**A computational survey of densities of states near the Fermi level in crystals of space group I-4m2**

Using VASP at the LDA level, we have calculated the densities of states near the Fermi level of 11 crystals of space group I-4m2. The results are collected in the table below. The geometries used here were obtained from earlier relaxations with PBE. Unlike the other columns, the mean atomic mass is determined by the formula and not by calculation.

```
crystal,DOS within 0.2 eV of the Fermi level (states/eV per atom),mean atomic mass (u)
Si5Ge3C2,0.130,38
CaZrAu2Se4,0.307,105
AlSb,0.399,74
W4BO,0.462,127
TiVO4,0.565,27
BaNiCuAs2,0.589,82
FeCoB2,0.611,34
TiIrO4,0.619,51
Ga2GeTe4,0.627,103
TiNbO4,0.677,34
BaCoNiAs2,1.040,81
```

No clear relationship between the mean atomic mass and the density of states near the Fermi level emerges from this table.